# Summary of density of states near the Fermi level, formation energy, density and mean nearest-neighbour distance across crystals of four elements

Below are 13 crystals of four elements with their density of states near the Fermi level, formation energy, density and mean nearest-neighbour distance. All values were calculated with PBEsol in VASP.

| crystal | structure | DOS within 0.2 eV of the Fermi level (states/eV per atom) | formation energy (eV/atom) | density (g/cm³) | mean nearest-neighbour distance (Å) |
|---|---|---|---|---|---|
| NiIr2SiGe2 | P3m1 | 0.55 | -0.1550 | 12.1 | 2.50 |
| TiTa2MoC2 | P3m1 | 0.58 | -0.5571 | 11.3 | 2.14 |
| ZrHf2MoN4 | P3m1 | 0.40 | -1.2992 | 11.0 | 2.23 |
| Ni4CuAgSn2 | R-3m | 0.52 | -0.1358 | 9.9 | 2.53 |
| Co3PtSiGe3 | Pm | 0.40 | -0.4269 | 9.7 | 2.33 |
| Nb2Ge2BiSb | P4mm | 0.28 | -0.2987 | 9.5 | 2.76 |
| TiNbMo2N4 | P3m1 | 0.44 | -1.0492 | 8.1 | 2.14 |
| ScTaAlAs | Pmmn | 0.39 | -0.3496 | 7.2 | 2.61 |
| V2GeSnH2 | Pmm2 | 0.51 | -0.1369 | 7.2 | 2.09 |
| NaSc2CuTe4 | P4/mmm | 0.28 | -0.7691 | 5.8 | 2.90 |
| Mg2CdSnO4 | P4/mmm | 0.11 | -1.6874 | 5.7 | 2.24 |
| Sc2CoNiO6 | P4mm | 0.35 | -1.9685 | 4.8 | 1.89 |
| Mg2MoP2F | P-6m2 | 0.27 | -1.0360 | 3.7 | 2.17 |

- The density of states near the Fermi level ranges from 0.11 states/eV per atom for Mg2CdSnO4 up to 0.58 states/eV per atom for TiTa2MoC2.
- Broadly, the higher the density, the higher the density of states near the Fermi level, though the rule is not strict.
- ZrHf2MoN4 goes against this: its density is higher than that of V2GeSnH2 (11.0 g/cm³ against 7.2 g/cm³), yet its density of states near the Fermi level is lower (0.40 states/eV per atom against 0.51 states/eV per atom).